### Calculated density of states near the Fermi level and Fermi velocity of crystals of the CdI2 type

Below are 7 crystals of the CdI2 type with their density of states near the Fermi level and Fermi velocity, calculated with r2SCAN+rVV10 using VASP. The geometries used here had been relaxed with PBE+D3(BJ) first. Mean atomic masses were taken from the formulas rather than calculated.

| crystal | DOS within 0.2 eV of the Fermi level (states/eV per atom) | mean atomic mass (u) | mean Fermi velocity (×10⁵ m/s) |
|---|---|---|---|
| VTe2 | 0.640 | 102.0 | 2.66 |
| VS2 | 0.671 | 38.4 | 3.45 |
| TiTe2 | 0.403 | 101.0 | 4.74 |
| HfTe2 | 0.230 | 144.6 | 4.76 |
| ZrTe2 | 0.284 | 115.5 | 5.28 |
| TaTe2 | 0.539 | 145.4 | 5.77 |
| RhTe2 | 0.505 | 119.4 | 6.97 |

As a rule, a higher mean atomic mass comes with a higher Fermi velocity here, with some exceptions. VTe2 and VS2 are an exception. VTe2 has a higher mean atomic mass than VS2 (102.0 u and 38.4 u), but a lower Fermi velocity (2.66 ×10⁵ m/s and 3.45 ×10⁵ m/s). VTe2 and TiTe2 are almost level in mean atomic mass, at 102.0 u and 101.0 u. In Fermi velocity they are well apart, at 2.66 ×10⁵ m/s and 4.74 ×10⁵ m/s.